### Computed change in volume per atom, substitution energy and distance to the site's neighbours of point defects in crystals that contain zirconium

Here is a table of 12 point defects in crystals that contain zirconium with their change in volume per atom, substitution energy and distance to the site's neighbours, all calculated with PET-OMat-S in UPET 0.3.1.

| crystal | crystal structure | defect | change in volume (%) | substitution energy (eV) | mean distance to neighbours (Å) |
|---|---|---|---|---|---|
| Zr2Hf2CN3 | R-3m | Sn-doped, cell of 32 atoms | 1.83 | 6.062 | 2.4357 |
| ZrNbN2 | P-3m1 | Se-doped, cell of 32 atoms | 4.40 | 4.103 | 2.4825 |
| ZrTe | NiAs type | Pb-doped, cell of 36 atoms | 2.77 | 2.168 | 3.0967 |
| Zr2Ti3N5 | R-3m | V-doped, cell of 40 atoms | -0.37 | 1.602 | 2.1541 |
| ZrHfO4 | P-4m2 | Ti-doped, cell of 24 atoms | -2.55 | 1.528 | 1.8866 |
| Zr3HfN4 | Cmmm | Ti-doped, cell of 32 atoms | -0.90 | 0.386 | 2.2399 |
| Ba2ZrSnO6 | P4/mmm | Lu-doped, cell of 30 atoms | 0.07 | 0.265 | 2.8428 |
| ZrGa3 | I4/mmm | Sc-doped, cell of 36 atoms | 0.03 | 0.202 | 2.9347 |
| ZrN | rock salt | Hf-doped, cell of 32 atoms | -0.23 | -0.035 | 2.2553 |
| ZrV2 | I4_1/amd | Hf-doped, −1.2% biaxial strain in the (001) plane, cell of 24 atoms | -0.22 | -0.051 | 3.0617 |
| ZrCd2 | cubic Laves | Au-doped, cell of 24 atoms | -0.69 | -0.462 | 2.8194 |
| Zr2W2C3 | R3m | V-doped, cell of 28 atoms | -0.55 | -0.533 | 2.0529 |

Se-doped ZrNbN2 has the largest change in volume per atom, at 4.40 %, while Ti-doped ZrHfO4 has the smallest, at -2.55 %. In most cases, a crystal whose distance to the site's neighbours is larger also has a change in volume per atom that is larger.

The trend does not hold everywhere. Hf-doped ZrV2 has a larger distance to the site's neighbours than Se-doped ZrNbN2 (3.0617 Å vs. 2.4825 Å), and still its change in volume per atom (-0.22 %) is smaller than that of Se-doped ZrNbN2 (4.40 %). Likewise, Au-doped ZrCd2 has a larger distance to the site's neighbours than Hf-doped ZrN (2.8194 Å and 2.2553 Å), while the change in volume per atom of Au-doped ZrCd2, -0.69 %, is smaller than the -0.23 % found for Hf-doped ZrN. Pb-doped ZrTe and Hf-doped ZrV2 almost match in distance to the site's neighbours (3.0967 Å, 3.0617 Å), and still the change in volume per atom separates them clearly (2.77 %, -0.22 %).